### Minimum direct gaps of crystals that contain titanium

This table lists the minimum direct gaps of 10 crystals that contain titanium. The values were calculated with rSCAN in VASP. These calculations start from structures that had already been relaxed with PBEsol. The mean atomic mass column was not calculated. It comes from the formula of each crystal.

```
crystal    structure  mean atomic mass (u)  minimum direct gap (eV)
TiSnPb2S6       Amm2                    77                    1.606
ZrTiGe2O6      Fm-3m                    38                    2.022
TiO2            Pbca                    27                    2.700
Sr2ZrTiO6      Fm-3m                    41                    2.892
ZrTiGe2O6        R3m                    38                    2.911
Lu2Ti2O7       Fd-3m                    51                    3.063
Sr2HfTiO6       I4/m                    50                    3.212
Ba2TiSnO6       Amm2                    54                    3.278
TiO2            Pnma                    27                    3.714
HfTiO4        I4_1/a                    48                    3.767
```

The table spans values of the minimum direct gap from 1.606 eV to 3.767 eV. The top value is found for HfTiO4. The bottom value is found for TiSnPb2S6. In this table, the minimum direct gap and the mean atomic mass are not clearly related.